For 11 crystals that contain iron, the table gives the maximum atomic spin moment, Fermi velocity and degree of spin polarisation near the Fermi level as calculated with r2SCAN in VASP 6.6.1. The crystal structures had been relaxed beforehand with PBEsol.

\begin{tabular}{lrrrr}
\hline
crystal & structure & max. spin moment of an atom (μB) & mean Fermi velocity (×10⁵ m/s) & degree of spin polarisation (\%) \\
\hline
MnFePdPt & Pmm2 & 3.955 & 5.0 & 49.4 \\
FeNiPt & P3m1 & 3.053 & 4.5 & 58.5 \\
FeCoNi2 & Heusler & 3.018 & 4.0 & 68.5 \\
CdFeO2 & P4/mmm & 3.404 & 3.8 & 63.7 \\
FePt & I4\_1/amd & 3.172 & 3.7 & 59.8 \\
Fe3Pd & Fm-3m & 3.077 & 3.7 & 59.4 \\
Fe2Co & I4/mmm & 2.704 & 3.6 & 72.2 \\
FeCoPd & P3m1 & 3.019 & 2.9 & 73.1 \\
Fe3Pd & P-6m2 & 2.863 & 2.8 & 71.2 \\
VFeC & P3m1 & 1.843 & 2.8 & 26.3 \\
FeCuBC & Amm2 & 2.072 & 2.6 & 29.9 \\
\hline
\end{tabular}

The Fermi velocity and the maximum atomic spin moment mostly rise together: crystals with a higher Fermi velocity usually show a larger maximum atomic spin moment. FeCoNi2 and FePt go against this tendency: FeCoNi2 has the higher Fermi velocity of the two (4.0 ×10⁵ m/s against 3.7 ×10⁵ m/s), yet its maximum atomic spin moment, 3.018 μB, is smaller than that of FePt, 3.172 μB.